Listed are 18 crystals that contain silicon with their transverse speed of sound, volume per atom and bulk modulus, as calculated with PET-OMat-S in UPET.

| crystal | transverse speed of sound (km/s) | volume per atom (Å³) | bulk modulus (GPa) |
|---|---|---|---|
| SiO2 (Pbcn) | 7.03 | 7.9 | 292 |
| CrSi2 (P6_422) | 5.22 | 11.9 | 198 |
| Co5PtSi3 (Amm2) | 2.77 | 12.0 | 186 |
| YZn2InSi2N6 (P1) | 3.79 | 12.4 | 154 |
| ZrCo6Si2Ge4 (P-6m2) | 3.59 | 12.9 | 178 |
| MnSi2 (P4/mmm) | 4.18 | 13.3 | 168 |
| Si3GeC2 (C222_1) | 5.43 | 13.5 | 145 |
| CoPt3Si4 (Cm) | 2.65 | 14.4 | 179 |
| NbWSi4 (Amm2) | 3.12 | 14.5 | 172 |
| WMoSi2Ge2 (C2/m) | 3.86 | 14.5 | 182 |
| Ti4NiPt3Si4 (P-43m) | 3.08 | 16.4 | 160 |
| NbSi3Ge3C (R3m) | 2.02 | 18.7 | 79 |
| Si7Ge3 (R3m) | 4.19 | 21.3 | 77 |
| Si7Pb (Pm) | 3.49 | 22.5 | 73 |
| SrSi2 (I4_1/amd) | 3.19 | 23.0 | 55 |
| Si5Pb (P-1) | 3.10 | 23.2 | 68 |
| Ca4SiGe7 (R3m) | 3.10 | 24.3 | 48 |
| Si3Ge5Sn2 (Cm) | 2.91 | 24.8 | 58 |

Of the crystals listed, SiO2 has the highest bulk modulus (292 GPa) and Ca4SiGe7 the lowest bulk modulus (48 GPa). Where the volume per atom is larger, the bulk modulus is mostly lower. The trend does not hold for WMoSi2Ge2 and YZn2InSi2N6. With 14.5 Å³ against 12.4 Å³, the volume per atom of WMoSi2Ge2 is larger, while its bulk modulus, 182 GPa against 154 GPa, is higher.